For 11 point defects in crystals that contain copper, the distance to the site's neighbours and change in volume per atom were calculated in MACE 0.3.16 with MACE-MPA-0. The results are tabulated here.

```
crystal      crystal structure                      defect  mean distance to neighbours (Å)  change in volume (%)
Cu2AgPt                   Pmm2                    6.25% Mn                             2.73                 0.568
ZnCu2GeTe4               I-42m  Mn-doped, cell of 32 atoms                             2.70                 1.565
CdCuAgSiSe4                I-4  Ga-doped, cell of 32 atoms                             2.66                −0.643
GaCuSe2                  I-42d  Bi-doped, cell of 32 atoms                             2.66                 2.013
Cu2ZnSnSe4                 I-4  In-doped, cell of 32 atoms                             2.65                 3.088
Al2CuPt2                  P3m1  Ru-doped, cell of 30 atoms                             2.64                −0.291
Co3Cu3Pt2                P-4m2                    12.5% Ag                             2.63                 0.416
Ba2CuHgS4               P4/mmm  As-doped, cell of 32 atoms                             2.54                 0.972
Zn2CdCuO4                 P3m1                       25% F                             2.49                 9.202
ZnCuSe2                    R3m  Ga-doped, cell of 28 atoms                             2.48                 1.463
SrCu2O2               I4_1/amd  Lu-doped, cell of 30 atoms                             2.29                −2.125
```

No trend links the distance to the site's neighbours to the change in volume per atom among the listed crystals. Lu-doped SrCu2O2 sits at the bottom in distance to the site's neighbours with 2.29 Å. Cu2AgPt with 6.25% Mn sits at the top with 2.73 Å.